Distance to the site's neighbours and change in volume per atom across niobium-doped crystals that contain selenium

What follows is a table of 6 niobium-doped crystals that contain selenium, each given with its distance to the site's neighbours and change in volume per atom. None of these figures was measured: they come from calculations with PET-OMat-S+D3(BJ), carried out in UPET.

```
crystal    crystal structure                                                              defect  mean distance to neighbours (Å)  change in volume (%)
WMoSe4                 P-6m2                                          Nb-doped, cell of 24 atoms                             2.57                  0.47
WMoSe2S2                P3m1                                          Nb-doped, cell of 48 atoms                             2.51                  0.33
SnSe2                 P6_3mc  Nb-doped, −3% biaxial strain in the (0001) plane, cell of 24 atoms                             2.61                 −0.70
ZrHf2Se5S               P3m1                                          Nb-doped, cell of 63 atoms                             2.63                 −0.82
InSe                     R3m                                          Nb-doped, cell of 28 atoms                             2.61                 −1.81
HfSe2              CdI2 type                                          Nb-doped, cell of 27 atoms                             2.63                 −1.84
```

A larger distance to the site's neighbours usually goes along with a smaller change in volume per atom, although the pattern is not strict. The trend fails for Nb-doped WMoSe4 against Nb-doped WMoSe2S2: Nb-doped WMoSe4 leads in distance to the site's neighbours (2.57 Å against 2.51 Å), but its change in volume per atom is larger (0.47 % against 0.33 %). The spread in change in volume per atom is bounded by Nb-doped HfSe2, at −1.84 %, and Nb-doped WMoSe4, at 0.47 %.